## Maximum atomic spin moments for a set of crystals that contain iridium

For this exercise we took 8 crystals that contain iridium and calculated their maximum atomic spin moments with r2SCAN, using GPAW 26.7.0. The results are in the table. As a first step, done beforehand, the crystal structures had been relaxed with PBE. Note for beginners: the mean atomic mass was obtained from the chemical formula alone, not from the calculations.

```
crystal           max. spin moment of an atom (μB)  mean atomic mass (u)
Ag2PtIr (Pmm2)                                 0.3                   151
AgIr (P4/mmm)                                  0.9                   150
NiCuIr2 (P-6m2)                                1.0                   127
Cs2IrI3Cl3 (R3m)                               0.6                   105
AlCoAgIr (F-43m)                               1.7                    97
AlCoCuIr (F-43m)                               1.5                    85
AlCoNiIr (F-43m)                               1.7                    84
K6CrIrF12 (R-3m)                               2.7                    35
```

The maximum atomic spin moment and the mean atomic mass tended to move in opposite directions. Crystals whose maximum atomic spin moment was larger mostly had a mean atomic mass that was lower. The trend breaks for AgIr and Cs2IrI3Cl3. Although the maximum atomic spin moment of AgIr is larger (0.9 μB, compared with 0.6 μB for Cs2IrI3Cl3), the mean atomic mass of AgIr is higher (150 u, compared with 105 u). The maximum atomic spin moment was largest for K6CrIrF12 at 2.7 μB and smallest for Ag2PtIr at 0.3 μB.